For this entry we calculated the elastic constant C44 and elastic constant C12 of 14 crystals of three elements, using HSE06 as implemented in VASP.

| crystal | structure | C44 (GPa) | C12 (GPa) |
|---|---|---|---|
| LiPbBr3 | cubic perovskite | 2.1 | 6 |
| CsPbBr3 | cubic perovskite | 4.6 | 7 |
| B2SbAs | P-4m2 | 129.5 | 23 |
| AlAgTe2 | P-4m2 | 22.3 | 23 |
| ZrSiSe4 | I4_1/amd | 37.9 | 25 |
| CsZnP | P-6m2 | 14.5 | 27 |
| CsZnAs | P-6m2 | 13.1 | 27 |
| ZrSiS4 | I4_1/amd | 51.5 | 31 |
| CdSiAs2 | I-42d | 48.5 | 50 |
| CdSiP2 | I-42d | 58.8 | 60 |
| LiTaO3 | cubic perovskite | 76.3 | 81 |
| KTaO3 | cubic perovskite | 110.1 | 86 |
| TaAgO3 | cubic perovskite | 72.9 | 107 |
| MgAl2O4 | spinel | 154.0 | 162 |

Crystals with a higher elastic constant C12 tend to have a higher elastic constant C44 as well, though this is a tendency and not a strict rule. Take CdSiAs2 (elastic constant C12 50 GPa, elastic constant C44 48.5 GPa) and B2SbAs (elastic constant C12 23 GPa, elastic constant C44 129.5 GPa). The first has the higher elastic constant C12, but its elastic constant C44 is lower, which goes against the trend.